The table lists the work function and mean nearest-neighbour distance of 9 films that contain nickel, calculated with PBE in Quantum ESPRESSO 7.5.

```
crystal         crystal structure                     film  work function (eV)  mean nearest-neighbour distance (Å)
BaCoNiAs2(100)              I-4m2                    6.1 Å                 3.4                                2.493
LiInCdNi(110)               F-43m                    9.0 Å                 4.1                                2.703
NiBi(10-10)             NiAs type                   14.5 Å                 4.1                                2.650
NiPdSi2(010)               Pmc2_1                    5.9 Å                 4.3                                2.354
NiPd(11-20)               WC type                    6.8 Å                 4.6                                2.466
Fe3Ni2(100)                  C2/m                   17.4 Å                 4.6                                2.408
NiCu5(010)                   C2/m                    5.4 Å                 4.7                                2.514
Fe2NiPt(110)                 Pmmm                    4.3 Å                 4.8                                2.463
NiIrRu(0001)                    –  13 Å, Ru at the surface                 5.3                                2.556
```

In this table, the mean nearest-neighbour distance and the work function show no clear relation. The largest mean nearest-neighbour distance is found for LiInCdNi(110) and the smallest for NiPdSi2(010), with 2.703 Å and 2.354 Å.